The table below gathers 6 crystals that contain nitrogen and gives their maximum zone-centre phonon frequency without LO shift, density and minimum optical phonon frequency, all calculated with MACE-MPA-0 in MACE 0.3.16.

```
crystal,structure,"max. phonon at Γ, no LO shift (cm⁻¹)",density (g/cm³),min. optical phonon at Γ (cm⁻¹)
Sc2RuN2O2,P-6m2,541,5.007,-109.51
Al3In3B2N8,P3m1,1051,5.118,-172.04
Cr4CN3,Pmmm,527,6.521,-129.24
TaAlN2,P-6,603,9.141,-120.98
TaNb3N4,Pmmm,556,9.616,-162.54
Ta4CN3,P-3m1,526,14.916,52.40
```

The minimum optical phonon frequency and the maximum zone-centre phonon frequency without LO shift tend to pull in opposite directions: where the minimum optical phonon frequency is higher, the maximum zone-centre phonon frequency without LO shift is usually lower. The trend does not always hold. Sc2RuN2O2 has a higher minimum optical phonon frequency than Cr4CN3 (-109.51 cm⁻¹ against -129.24 cm⁻¹), yet its maximum zone-centre phonon frequency without LO shift is higher: 541 cm⁻¹ compared with 527 cm⁻¹. At one end of the range stands Al3In3B2N8, whose maximum zone-centre phonon frequency without LO shift of 1051 cm⁻¹ is the highest here. At the other end is Ta4CN3, with 526 cm⁻¹. Wherever the phonon frequencies in the table drop below zero, the negative value marks an imaginary frequency, so the structure in this form is not a stable one.